For 7 crystals of space group R3m that contain oxygen I ran r2SCAN calculations in VASP. The table shows the resulting band gaps. The structures were relaxed beforehand with PBE, not with the method used for these values. The mean atomic mass isn't a calculated result. It follows directly from the formula.

| crystal | mean atomic mass (u) | band gap (eV) |
|---|---|---|
| BaTiO3 | 46.6 | 2.95 |
| MgTiO3 | 24.0 | 2.85 |
| CaTiO3 | 27.2 | 2.81 |
| SrTiO3 | 36.7 | 2.53 |
| CsLiNb2O6 | 42.2 | 3.33 |
| AlGaCuO4 | 32.0 | 0.00 |
| ZnCoTeO | 67.0 | 0.00 |

As far as I can tell, the band gap doesn't follow the mean atomic mass here, in either direction. Averaged over the 4 crystals that contain titanium, the band gap is 2.79 eV. For the rest it is 1.11 eV.